For 15 hydrogen interstitials, defect formation energy and maximum shift of a host atom were computed at the PBEsol level with Quantum ESPRESSO, as listed below.

| crystal | crystal structure | defect | defect formation energy (eV) | max. shift of a host atom (Å) |
|---|---|---|---|---|
| W | bcc | H interstitial, cell of 33 atoms | 0.776 | 0.07 |
| Ta2O5 | C2/c | H interstitial, cell of 29 atoms | 0.786 | 0.19 |
| HfB2 | P6/mmm | H interstitial, cell of 25 atoms | 1.616 | 0.05 |
| Pt | fcc | H interstitial, cell of 28 atoms | 0.459 | 0.03 |
| NiO | R-3m | H interstitial, cell of 29 atoms | 1.522 | 0.33 |
| Ti3Au | Pm-3n | H interstitial, cell of 33 atoms | -0.745 | 0.06 |
| K2TaNbO6 | P4/mmm | H interstitial, cell of 31 atoms | 3.072 | 0.18 |
| ZrTaNb2N4 | P-6m2 | H interstitial, cell of 33 atoms | 0.684 | 0.03 |
| NbSi2 | P6_222 | H interstitial, cell of 28 atoms | 0.562 | 0.14 |
| MgV2O6 | C2/m | H interstitial, cell of 28 atoms | -0.133 | 0.19 |
| GaIn2N3 | P3m1 | H interstitial, cell of 37 atoms | 0.633 | 0.55 |
| Zr2NiPdSn2 | R3m | H interstitial, cell of 25 atoms | 0.468 | 0.09 |
| CaCuSb | P6_3/mmc | H interstitial, cell of 25 atoms | 0.230 | 0.29 |
| VO2 | P4_2/mnm | H interstitial, cell of 25 atoms | -0.334 | 0.22 |
| BaZrO3 | cubic perovskite | H interstitial, cell of 36 atoms | 2.023 | 0.30 |

Knowing the maximum shift of a host atom of an entry says little about its defect formation energy in this table.

The defects are neutral. Their energies are for atoms exchanged with the pure elements.